Crystals of three elements, calculated mean nearest-neighbour distance and density

The table lists mean nearest-neighbour distance and density for 17 crystals of three elements, calculated with r2SCAN in VASP 6.6.1. Mean atomic mass is taken from the formula alone.

```
crystal    structure  mean nearest-neighbour distance (Å)  density (g/cm³)  mean atomic mass (u)
TaAl10Cu         R-3                                 2.72              4.6                  42.9
Al7InN8        P-3m1                                 2.03              4.8                  26.0
Pb4Se3S        Pm-3m                                 3.07              7.9                 137.2
NiAg5Sn2        Pmm2                                 2.82              9.8                 104.4
Al5CuPt2          Pm                                 2.56              8.4                  73.6
CsGeI3          Pnma                                 3.12              4.6                 117.2
Cd4TeSe3        P3m1                                 2.68              5.6                 101.8
CuAgBr2       P4/mmm                                 2.80              6.3                  82.8
Hf5NbN6        P-3m1                                 2.24             13.0                  89.1
Y2Te2S         P-6m2                                 2.90              4.5                  93.0
La4Zr3O12        R-3                                 2.15              6.5                  53.8
YAl5N6          C2/m                                 2.03              4.6                  25.7
LaYO3          P-3m1                                 2.36              6.1                  55.2
LaCuO3          R-3c                                 2.05              7.2                  50.1
ScRuGe         P-62m                                 2.60              7.5                  72.9
GaIn3As4       P-43m                                 2.54              5.5                  89.2
AgAsO3           R3m                                 1.81              5.4                  46.2
```

Of all entries, CsGeI3 has the largest mean nearest-neighbour distance, 3.12 Å, and AgAsO3 the smallest mean nearest-neighbour distance, 1.81 Å. A higher mean atomic mass generally goes with a larger mean nearest-neighbour distance here, though not in every case. One exception: the mean atomic mass of Hf5NbN6 is higher than that of TaAl10Cu, 89.1 u against 42.9 u, yet its mean nearest-neighbour distance, 2.24 Å, is smaller than 2.72 Å.